Computed mean nearest-neighbour distance and surface energy of films with (100) faces that contain oxygen

Listed here are 10 films with (100) faces that contain oxygen with their mean nearest-neighbour distance and surface energy. These are calculated values, obtained with PBE in GPAW, not measurements.

```
crystal         crystal structure    film  mean nearest-neighbour distance (Å)  surface energy (J/m²)
SnSiO4(100)                   I-4   8.0 Å                                 1.70                    0.4
TiO2(100)                    C2/m  17.6 Å                                 1.86                    0.7
LaTi2TaO8(100)              I-4m2   7.1 Å                                 1.88                    0.2
TiNbO4(100)                 I-4m2   3.9 Å                                 1.88                    0.5
CsO2(100)                  I4/mmm  11.2 Å                                 1.90                    0.2
ZrGeO4(100)                  Cmmm   9.9 Å                                 1.92                    0.8
YNbO4(100)                   P2_1   5.2 Å                                 1.98                    0.8
CaLaAlO4(100)                I4mm   3.7 Å                                 2.05                    1.0
Sr2ZrTiO6(100)               I4/m   8.5 Å                                 2.06                    1.0
Na6PbO5(100)                 I4mm   3.9 Å                                 2.16                    0.9
```

The mean nearest-neighbour distance ranges from 1.70 Å for SnSiO4(100) to 2.16 Å for Na6PbO5(100). Broadly, the mean nearest-neighbour distance follows the surface energy: a higher surface energy mostly goes with a larger mean nearest-neighbour distance. TiO2(100) and CsO2(100) show an exception. The surface energy is higher for TiO2(100) (0.7 J/m², against 0.2 J/m² for CsO2(100)), yet the mean nearest-neighbour distance of TiO2(100) is smaller: 1.86 Å against 1.90 Å.